The table lists 14 crystals of space group C2/m that contain copper together with their mean nearest-neighbour distance and formation energy, calculated with PET-MAD-S 1.6 in UPET 0.3.1. The column of mean atomic masses does not derive from the calculations. It follows from the composition given by the formula.

| crystal | mean atomic mass (u) | mean nearest-neighbour distance (Å) | formation energy (eV/atom) |
|---|---|---|---|
| Al3Cu | 36 | 2.64 | -0.062 |
| Al3Cu2 | 42 | 2.57 | -0.129 |
| Al4Cu3 | 43 | 2.59 | -0.108 |
| AlCu | 45 | 2.44 | -0.229 |
| NaCu3S2 | 46 | 2.37 | -0.532 |
| KCu3S2 | 49 | 2.42 | -0.604 |
| RbCu3S2 | 57 | 2.45 | -0.598 |
| CuSbS2 | 62 | 2.55 | -0.169 |
| AlCuIr | 94 | 2.52 | -0.436 |
| In3Cu2 | 94 | 2.70 | 0.108 |
| Cu3AuSn4 | 108 | 2.60 | -0.020 |
| InCuTe2 | 108 | 2.85 | -0.182 |
| CuAu3Sn4 | 141 | 2.73 | -0.091 |
| Hf4CuAg | 148 | 2.87 | -0.110 |

Crystals with a higher formation energy tend to have a larger mean nearest-neighbour distance as well. A counterexample is provided by Al4Cu3 and InCuTe2. The formation energy is -0.108 eV/atom for Al4Cu3 and -0.182 eV/atom for InCuTe2, so that of Al4Cu3 is higher. The mean nearest-neighbour distance is 2.59 Å for Al4Cu3 and 2.85 Å for InCuTe2, so that of Al4Cu3 is smaller. The mean formation energy is -0.476 eV/atom over the 4 crystals that contain sulfur and -0.126 eV/atom over the remaining ones. With respect to the formation energy, the extremes are In3Cu2 at 0.108 eV/atom and KCu3S2 at -0.604 eV/atom. For NaCu3S2 -0.532 eV/atom, KCu3S2 -0.604 eV/atom, RbCu3S2 -0.598 eV/atom, in which one element moves down its group, the formation energy shows no uniform trend.